# Crystals that contain oxygen and their calculated effective electron mass and band gap

For 11 crystals that contain oxygen, the effective electron mass and band gap were obtained from PBEsol calculations in VASP 6.6.1 and are collected in the following table. The crystal structures had been relaxed beforehand with PBE. The mean atomic mass was obtained from the formula and not from the calculations.

| crystal | structure | electron mass (mₑ) | mean atomic mass (u) | band gap (eV) |
|---|---|---|---|---|
| MgZn3O4 | P-43m | 0.2 | 35.6 | 1.2 |
| ScGaO3 | C2/m | 0.6 | 32.5 | 3.8 |
| Li2Ag2SO | Immm | 0.3 | 46.3 | 1.1 |
| HfCd2O4 | Pbam | 0.2 | 66.8 | 1.3 |
| La4Zr3HfO14 | R-3m | 1.0 | 56.0 | 3.9 |
| Zn3SO2 | Imm2 | 0.1 | 43.4 | 0.4 |
| TiSiO4 | I4_1md | 1.9 | 23.3 | 1.5 |
| SrCaSn2O6 | P4/mmm | 0.2 | 46.1 | 1.2 |
| ZrGeO4 | P2_1/m | 1.2 | 38.0 | 3.6 |
| Pb2SO5 | C2/m | 0.6 | 65.8 | 3.1 |
| BaPbSO5 | Cm | 0.8 | 57.1 | 3.4 |

A tendency for the effective electron mass to be larger in crystals whose band gap is larger can be seen in the table. This tendency does not hold for ScGaO3 and TiSiO4. Although ScGaO3 has the larger band gap of the two (3.8 eV against 1.5 eV), its effective electron mass, 0.6 mₑ, is smaller than that of TiSiO4, 1.9 mₑ. Of all entries, La4Zr3HfO14 shows the largest band gap (3.9 eV) and Zn3SO2 the smallest (0.4 eV).

The band gaps obtained with PBEsol are usually underestimated relative to measurement. These calculations do not reveal whether each of the crystals can be produced. Several of them have so far been described only on paper.